Computed maximum gap near the Fermi level and maximum atomic spin moment for a set of point defects in crystals that contain oxygen

Here we compare 19 point defects in crystals that contain oxygen in terms of their maximum gap near the Fermi level and maximum atomic spin moment. The values were computed with B3LYP, using VASP 6.6.1. Before these calculations, all structures were relaxed with PBE.

| crystal | crystal structure | defect | max. gap near the Fermi level (eV) | max. spin moment of an atom (μB) |
|---|---|---|---|---|
| AlGaIn2O6 | P-6m2 | Cd-doped, cell of 30 atoms | 2.58 | 0.123 |
| MgZnW2O8 | P2 | Ta-doped, cell of 24 atoms | 3.68 | 0.150 |
| CdSnO3 | R32 | Al-doped, cell of 30 atoms | 1.56 | 0.170 |
| Ba2SrTi3O9 | P3m1 | Bi-doped, cell of 30 atoms | 1.77 | 0.194 |
| TiO2 | C222_1 | H-doped, cell of 36 atoms | 4.03 | 0.196 |
| Cs2O | R-3m | Cs vacancy, cell of 35 atoms | 0.97 | 0.241 |
| Si2N2O | Cmc2_1 | 25% Bi | 3.06 | 0.244 |
| MgCd2O3 | P-3m1 | Cd vacancy, cell of 23 atoms | 1.38 | 0.342 |
| LuYTa2O8 | P2 | Li interstitial, cell of 25 atoms | 4.99 | 0.516 |
| Sn3PbO8 | Cmmm | Sn vacancy (site 2 of 2), cell of 23 atoms | 0.62 | 0.563 |
| ZrHfO4 | P-4m2 | Zr vacancy, cell of 23 atoms | 3.14 | 0.680 |
| ZrO2 | P4_2/nmc | 12.5% Ta | 4.21 | 0.715 |
| SnSiO4 | Cmmm | Nb-doped, cell of 24 atoms | 2.20 | 0.774 |
| CsBe2BO3F2 | R32 | B vacancy, cell of 35 atoms | 4.54 | 0.776 |
| K3Ta2NbO9 | P-3m1 | Ta vacancy, cell of 29 atoms | 1.00 | 0.887 |
| SiGeO4 | Cmmm | Fe-doped, cell of 24 atoms | 2.24 | 1.817 |
| Mn3Cd2O8 | P6_3mc | Cd vacancy (6-fold site), cell of 25 atoms | 1.51 | 2.938 |
| Ti3MnO8 | P6_3mc | Sn-doped, cell of 24 atoms | 3.83 | 2.975 |
| ScBiO3 | R3c | Mn-doped, cell of 30 atoms | 3.43 | 3.692 |

In this table, the maximum atomic spin moment and the maximum gap near the Fermi level show no clear relation to each other. It is instructive to look at Bi-doped Ba2SrTi3O9 and H-doped TiO2. Their maximum atomic spin moment hardly differs (0.194 μB, 0.196 μB), but the maximum gap near the Fermi level of Bi-doped Ba2SrTi3O9 is 1.77 eV and that of H-doped TiO2 is 4.03 eV. Of the crystals in the table, the Li interstitial in LuYTa2O8 has the largest maximum gap near the Fermi level, at 4.99 eV, and the Sn vacancy in Sn3PbO8 the smallest, at 0.62 eV. For the 3 crystals that contain tin, the maximum gap near the Fermi level averages 1.46 eV. The other crystals in the table average 2.90 eV.